Calculated distance to the site's neighbours and change in volume per atom of point defects in crystals that contain nitrogen

This table gathers calculated values of distance to the site's neighbours and change in volume per atom for 13 point defects in crystals that contain nitrogen. The calculations used MACE-MPA-0 and were run in MACE.

```
crystal     crystal structure                                                                defect  mean distance to neighbours (Å)  change in volume (%)
Zn4Si3GeN8                P-4                                             B-doped, cell of 32 atoms                             1.69                -3.680
Si3N4                    P31c                                            Ga-doped, cell of 28 atoms                             1.89                 1.684
Si3Sn3N8                   Pm                                            Ge-doped, cell of 28 atoms                             1.90                 1.536
GaAl3N4                    Pm                                            Mg-doped, cell of 32 atoms                             2.06                 0.752
GaN                    Cmc2_1  O-doped, +1.5% biaxial strain in the (11-20) plane, cell of 32 atoms                             2.07                 0.289
CrWCN                    Pmm2                                                               12.5% V                             2.12                 0.465
Nb4N3                  I4/mmm                                            Ta-doped, cell of 35 atoms                             2.15                 0.037
TiN                 rock salt                                            In-doped, cell of 32 atoms                             2.20                 2.662
TaN                     P-62m                                             O-doped, cell of 36 atoms                             2.20                 0.444
HfNbN2                  P-6m2                                                               11.1% W                             2.21                -0.334
Sc3Al2InN6               P3m1                                            Pb-doped, cell of 36 atoms                             2.28                 2.123
Y2Sc3N5                  R-3m                                                               2.86% O                             2.36                -0.219
Zr3CN2                   C2/m                                             S-doped, cell of 24 atoms                             2.49                 3.329
```

In this table, the change in volume per atom and the distance to the site's neighbours show no clear relation. S-doped Zr3CN2 shows the largest distance to the site's neighbours in the table, at 2.49 Å, while B-doped Zn4Si3GeN8 shows the smallest, at 1.69 Å. For the 3 crystals that contain silicon, the distance to the site's neighbours averages 1.83 Å. The other crystals average 2.21 Å.